Using VASP with HSE03, we obtained the band gaps of 11 crystals of space group P3m1 that contain nitrogen, listed in the table below. All crystals entered the calculations in structures previously relaxed with PBE. The mean atomic mass listed here is derived from the formula rather than calculated.

| crystal | mean atomic mass (u) | band gap (eV) |
|---|---|---|
| ScBN2 | 20.95 | 3.03 |
| ScAlN2 | 24.99 | 4.12 |
| MgGeN2 | 31.24 | 1.00 |
| InBN2 | 38.41 | 1.60 |
| AlBN2 | 16.45 | 5.27 |
| Al3As2N | 40.80 | 0.00 |
| YAl4BN6 | 24.31 | 3.49 |
| AlIn3N4 | 53.43 | 0.96 |
| ScAl2Ga3N6 | 32.68 | 3.48 |
| Ga2AsN | 57.09 | 0.00 |
| MgSnN2 | 42.76 | 0.43 |

The mean band gap is 3.54 eV for the 3 crystals that contain scandium and 1.59 eV for the remaining ones. Crystals with a higher mean atomic mass mostly have a smaller band gap. Compare ScAlN2 and ScBN2: the mean atomic mass is 24.99 u for ScAlN2 and 20.95 u for ScBN2, while the band gap is 4.12 eV and 3.03 eV. Against the tendency, the band gap of ScAlN2 is larger.